## Crystals that contain carbon: maximum zone-centre phonon frequencies without LO shift

For 12 crystals that contain carbon, the maximum zone-centre phonon frequencies without LO shift were calculated with PET-OMAD-S using UPET. The results are collected in the following table. The mean atomic mass is not a product of the calculations. It is fixed by the chemical formula.

| crystal | structure | mean atomic mass (u) | max. phonon at Γ, no LO shift (cm⁻¹) |
|---|---|---|---|
| Pb3C | Pm | 158 | 1619 |
| HgSe2C2 | Pc | 77 | 1505 |
| HfSi3C4 | P3m1 | 39 | 892 |
| SiC | Amm2 | 20 | 848 |
| W6C5 | C2/m | 106 | 760 |
| Si2GeSnC2 | Imm2 | 45 | 743 |
| Sc2Zn2P2C | P-6m2 | 42 | 719 |
| Ti2NbW3C6 | C2/m | 68 | 705 |
| HfVWC2 | R3m | 87 | 678 |
| Ta4NbC5 | C2/m | 88 | 671 |
| Hf5TaCN5 | P3m1 | 96 | 636 |
| Ta3NbC4 | P4/mmm | 85 | 634 |

Pb3C shows the highest maximum zone-centre phonon frequency without LO shift, 1619 cm⁻¹, whereas Ta3NbC4 shows the lowest, 634 cm⁻¹. No clear relation between the mean atomic mass and the maximum zone-centre phonon frequency without LO shift is apparent in this table.